Calculations with r2SCAN+D4 in VASP provide the electron affinity, ionisation energy and band gap of the 8 sheets that contain antimony shown in the table below. The structures used here are those obtained from a previous relaxation with r2SCAN+D3(BJ).

```
crystal            form  electron affinity (eV)  ionisation energy (eV)  band gap (eV)
SbBr3          2 layers                    3.86                    6.99          3.131
InSbS          2 layers                    3.65                    5.44          1.788
BiSbTeSe2  single layer                    4.65                    5.79          1.144
Sb2Se3     single layer                    4.79                    5.57          0.784
BiSbTe3        2 layers                    4.32                    5.05          0.727
BiSbTe2Se      2 layers                    4.42                    5.14          0.716
BiSb5Te9       2 layers                    4.27                    4.93          0.656
Sb4Te3Se3      2 layers                    4.52                    5.06          0.536
```

The table shows a broad tendency for the ionisation energy to follow the band gap: where the band gap is larger, the ionisation energy is usually higher too. InSbS departs from this tendency. Its band gap is larger than that of BiSbTeSe2 (1.788 eV against 1.144 eV), yet its ionisation energy is lower (5.44 eV against 5.79 eV).

A mean band gap of 0.756 eV is found for the 5 crystals that contain tellurium, as against 1.901 eV for the rest of the table. The band gap is largest for SbBr3, at 3.131 eV, and smallest for Sb4Te3Se3, at 0.536 eV.